# Change in volume per atom and substitution energy for gold-doped crystals: calculated values

For 8 gold-doped crystals, the change in volume per atom and substitution energy were calculated with r2SCAN, using the unnamed code, and are collected in the following table.

```
crystal      crystal structure                      defect  change in volume (%)  substitution energy (eV)
WO3                     P4/ncc  Au-doped, cell of 32 atoms                 −0.93                      13.1
CoSi                     P2_13  Au-doped, cell of 32 atoms                  3.16                       3.0
InCuSe2                  I-42d  Au-doped, cell of 32 atoms                 −1.05                       1.9
Zn3CdHg4Te8                R3m  Au-doped, cell of 48 atoms                 −0.83                       0.6
MgZn2Hg2Te5              I-4m2  Au-doped, cell of 50 atoms                 −0.58                       2.7
Pd                         fcc  Au-doped, cell of 27 atoms                  0.62                      −0.2
Zn2CdTe3                  P3m1  Au-doped, cell of 24 atoms                  0.19                       1.5
ZnCuAgSnTe4                I-4  Au-doped, cell of 40 atoms                 −0.08                       1.0
```

Of all crystals listed, Au-doped WO3 has the highest substitution energy, at 13.1 eV, and Au-doped Pd the lowest, at −0.2 eV. In this table, the substitution energy does not follow the change in volume per atom in any clear way. Neutral defects were assumed throughout, with energies referred to exchange of atoms with the pure elements.